### Calculated band gap and volume per atom of crystals that contain caesium

The table lists the band gap and volume per atom of 11 crystals that contain caesium, calculated with LDA in VASP.

```json
[
  {"crystal": "CsSe2N", "structure": "R-3m", "band gap (eV)": 0.0, "volume per atom (Å³)": 22.06},
  {"crystal": "CsSnBr3", "structure": "cubic perovskite", "band gap (eV)": 0.0, "volume per atom (Å³)": 36.40},
  {"crystal": "CsTl", "structure": "CsCl type", "band gap (eV)": 0.0, "volume per atom (Å³)": 40.99},
  {"crystal": "Cs2AgBiBr6", "structure": "Fm-3m", "band gap (eV)": 0.9, "volume per atom (Å³)": 33.33},
  {"crystal": "CsPbCl3", "structure": "cubic perovskite", "band gap (eV)": 1.5, "volume per atom (Å³)": 33.26},
  {"crystal": "CsH", "structure": "R-3m", "band gap (eV)": 1.6, "volume per atom (Å³)": 27.84},
  {"crystal": "CsH", "structure": "CsCl type", "band gap (eV)": 2.4, "volume per atom (Å³)": 24.28},
  {"crystal": "CsMgBiO3", "structure": "Cm", "band gap (eV)": 2.6, "volume per atom (Å³)": 21.41},
  {"crystal": "CsI", "structure": "CsCl type", "band gap (eV)": 3.8, "volume per atom (Å³)": 42.85},
  {"crystal": "CsBr", "structure": "CsCl type", "band gap (eV)": 4.5, "volume per atom (Å³)": 35.71},
  {"crystal": "CsCl", "structure": "CsCl type", "band gap (eV)": 5.0, "volume per atom (Å³)": 31.44}
]
```

The volume per atom of CsI, 42.85 Å³, is the maximum of the set. The minimum, 21.41 Å³, belongs to CsMgBiO3. Band gap varies independently of volume per atom across the listed crystals, as far as the table shows. Along the series CsCl 31.44 Å³, CsBr 35.71 Å³, CsI 42.85 Å³, the volume per atom increases at each step down the group. For CsSnBr3 and CsBr, volume per atom agrees closely (36.40 Å³ against 35.71 Å³), but band gap does not (0.0 eV against 4.5 eV).

Measured band gaps are usually larger than those obtained with LDA.